**Crystals with the rock-salt structure and their band gap and lattice parameter a**

We calculated the band gap and lattice parameter a of 8 crystals with the rock-salt structure with WC, using GPAW, and the results are collected in the table.

| crystal | band gap (eV) | a (Å) |
|---|---|---|
| CoH | 0.0 | 3.6657 |
| BaO | 1.9 | 5.5170 |
| GeTe | 0.2 | 5.9025 |
| NaF | 6.2 | 4.6464 |
| CdTe | 0.0 | 5.9899 |
| PbTe | 0.6 | 6.4315 |
| SnTe | 0.0 | 6.2799 |
| AuSn | 0.0 | 4.0034 |

With one element exchanged for its heavier group partner each time, the band gap changes without a consistent direction: GeTe 0.2 eV, SnTe 0.0 eV, PbTe 0.6 eV. The band gap and the lattice parameter a do not appear to be connected in any evident way here.